# Computed electron affinity, layer spacing, mean nearest-neighbour distance and ionisation energy of sheets that contain sulfur

Listed here are 9 sheets that contain sulfur together with their electron affinity, layer spacing, mean nearest-neighbour distance and ionisation energy. The calculations used rVV10 as implemented in the unnamed code.

```
crystal,form,electron affinity (eV),layer spacing (Å),mean nearest-neighbour distance (Å),ionisation energy (eV)
GeS,3 layers,3.61,5.382,2.47,5.12
MoSeS,2 layers,4.27,6.478,2.48,5.38
MoS2,4 layers,4.53,6.181,2.44,5.49
NbSnSeS3,2 layers,5.67,5.885,2.51,5.76
AgBP2S6,3 layers,4.69,6.388,2.06,5.82
InS,4 layers,5.35,8.102,2.57,6.01
ZrSeS,2 layers,5.35,6.053,2.62,6.08
Pt2Sn3S10,2 layers,5.13,5.667,2.51,6.36
Nb2S5,2 layers,5.90,5.947,2.28,6.70
```

Crystals with a higher ionisation energy mostly have a larger electron affinity as well. Pt2Sn3S10 and NbSnSeS3 go against this: Pt2Sn3S10 has the higher ionisation energy of the two (6.36 eV against 5.76 eV), yet its electron affinity is smaller, 5.13 eV against 5.67 eV.